# Minimum direct gaps in crystals that contain tantalum

GPAW 26.7.0 calculations with HSE06@PBE provided the minimum direct gaps of the 6 crystals that contain tantalum in the table. These calculations used structures relaxed in advance with PBEsol. The column of mean atomic mass depends only on the formula of each crystal, not on the calculations.

```
crystal	structure	mean atomic mass (u)	minimum direct gap (eV)
TaNbN2	Imm2	75.47	1.2
LiTaTe2	P6_3/mmc	110.77	1.3
LiTaSe2	P6_3/mmc	86.46	2.0
LiTaS2	P6_3/mmc	63.00	2.1
TaNbO5	I4mm	50.55	3.2
Ca3LaTa3O12	R3m	52.31	4.9
```

- Where the minimum direct gap is larger, the mean atomic mass is mostly lower.
- Although LiTaTe2 has a larger minimum direct gap than TaNbN2 (1.3 eV and 1.2 eV), its mean atomic mass of 110.77 u is higher than the 75.47 u of TaNbN2.
- Of the crystals listed, Ca3LaTa3O12 has the largest minimum direct gap (4.9 eV) and TaNbN2 the smallest (1.2 eV).